The table lists the volume per atom and formation energy of 15 crystals of space group P-6m2, calculated with PBEsol in VASP 6.6.1.

```
crystal     volume per atom (Å³)  formation energy (eV/atom)
Sc2CuSiN4                  11.46                      −0.830
BaAlGa                     28.84                      −0.353
V4AsPC2                    11.17                      −0.715
InAgSn2                    25.37                       0.045
Y2MgC2                     17.89                       0.197
Y4As2Te3                   30.23                      −0.964
DyFePt4                    17.21                      −0.532
La2AgPtGe2                 22.34                      −0.857
Ir9Mo                      14.22                      −0.003
TiIn2CoN4                  12.90                      −0.165
Ta2AsP                     16.26                      −0.806
Pd2Ir2SiGe                 13.95                      −0.229
Y2Cd3Pb3                   27.46                      −0.088
TaNb4P5                    15.56                      −1.076
Pb6TeSe5                   35.98                      −0.392
```

The volume per atom does not follow the formation energy in any consistent way here. Mean volume per atom: 14.33 Å³ for the 3 crystals that contain phosphorus, 21.49 Å³ for the rest.